For 10 crystals of space group I4/mmm that contain oxygen, the band gaps were calculated with PBEsol, using the unnamed code, and are collected in the following table. The column with the mean atomic mass is given by the formula alone and is not a calculated result.

| crystal | mean atomic mass (u) | band gap (eV) |
|---|---|---|
| Cs2NiO2 | 71.30 | 1.05 |
| Rb2NiO2 | 52.33 | 0.92 |
| Sr2SnO4 | 51.14 | 2.86 |
| Sr2RuO4 | 48.62 | 0.00 |
| K4OBr2 | 47.46 | 1.00 |
| CoO | 37.47 | 0.00 |
| Ti4O3 | 34.21 | 0.00 |
| K2NiO2 | 33.78 | 0.70 |
| MgO2 | 18.77 | 0.00 |
| O | 16.00 | 0.00 |

A tendency can be seen for the band gap to be larger where the mean atomic mass is higher. This does not hold for Sr2RuO4 and K2NiO2. The mean atomic mass of Sr2RuO4 is higher (48.62 u against 33.78 u), but its band gap is smaller, at 0.00 eV against 0.70 eV. When one element is exchanged for heavier members of the same group, as in K2NiO2 0.70 eV, Rb2NiO2 0.92 eV, Cs2NiO2 1.05 eV, the band gap rises at each step.